### Calculated mean nearest-neighbour distance and surface energy of films with (010) faces

We calculated the mean nearest-neighbour distance and surface energy of 18 films with (010) faces. The method was PET-MAD-S 1.6, and the program was UPET.

| crystal | crystal structure | film | mean nearest-neighbour distance (Å) | surface energy (J/m²) |
|---|---|---|---|---|
| Pb5Se2S3(010) | Immm | 12.2 Å | 2.7568 | 0.165 |
| Zn5Te4Se(010) | Cm | 4.2 Å | 2.5010 | 0.299 |
| Cu2SiSeS2(010) | Imm2 | 16.5 Å | 2.1904 | 0.344 |
| InCd(010) | Cmmm | 4.7 Å | 3.2182 | 0.521 |
| AlIn2As2P(010) | Cm | 6.3 Å | 2.4571 | 0.741 |
| InSe(010) | Pnnm | 16.7 Å | 2.6764 | 0.777 |
| Ga4InP5(010) | Cm | 7.8 Å | 2.3509 | 0.817 |
| HfTiW2O8(010) | Cmmm | 10.3 Å | 1.9526 | 1.238 |
| Sc3Al2N5(010) | Immm | 6.6 Å | 2.1037 | 1.314 |
| Hf3CN2(010) | Immm | 9.1 Å | 2.2037 | 1.619 |
| TaNbGa6(010) | C2/m | 3.8 Å | 2.5008 | 1.631 |
| Si3GeSnC3(010) | Cm | 6.9 Å | 1.9151 | 1.815 |
| TaNbP4(010) | Cm | 9.7 Å | 2.4064 | 2.023 |
| HfMoP2(010) | Imm2 | 3.4 Å | 2.4337 | 2.061 |
| SiO2(010) | Pna2_1 | 14.1 Å | 1.5941 | 2.134 |
| ZrTiSi2(010) | Pmc2_1 | 5.2 Å | 2.4997 | 2.352 |
| TaW(010) | Cmmm | 13.7 Å | 2.7485 | 2.905 |
| Pt2Mo(010) | Immm | 7.9 Å | 2.7010 | 2.947 |

No clear pattern connects the mean nearest-neighbour distance with the surface energy in this table. InSe(010) and Pt2Mo(010) are close in mean nearest-neighbour distance, with 2.6764 Å and 2.7010 Å. In surface energy they are far apart, at 0.777 J/m² and 2.947 J/m².